For this report, the lattice parameter a and density of 9 crystals of space group P-6m2 that contain carbon were calculated with r2SCAN+rVV10 using VASP, and the results are collected in the following table. The column for mean atomic mass follows from the formula alone and is therefore not a calculated result.

| crystal | a (Å) | mean atomic mass (u) | density (g/cm³) |
|---|---|---|---|
| HfSiC2 | 3.481 | 57.65 | 7.366 |
| SiPbC2 | 3.454 | 64.83 | 5.916 |
| SiSnC2 | 3.368 | 42.70 | 4.163 |
| BeAu2SiC2 | 3.039 | 75.84 | 9.394 |
| SiC3 | 2.821 | 16.03 | 2.143 |
| BeAg2SiC2 | 3.085 | 46.14 | 6.021 |
| GeC3 | 2.925 | 27.17 | 3.429 |
| SnC3 | 3.233 | 38.69 | 4.066 |
| GeSn2C | 4.478 | 80.52 | 6.455 |

The lattice parameter a and the mean atomic mass appear to be linked, since a larger lattice parameter a generally comes with a higher mean atomic mass in this set. One exception can be seen when comparing SiSnC2 with BeAu2SiC2. Although SiSnC2 has the larger lattice parameter a (3.368 Å against 3.039 Å), its mean atomic mass of 42.70 u is lower than that of BeAu2SiC2, which is 75.84 u. The series SiC3 2.821 Å, GeC3 2.925 Å, SnC3 3.233 Å shows a steady rise in lattice parameter a as one element is replaced by the next one down its group. If the table is split into the 3 crystals that contain tin and the others, the mean lattice parameter a is 3.693 Å for the first group and 3.134 Å for the second.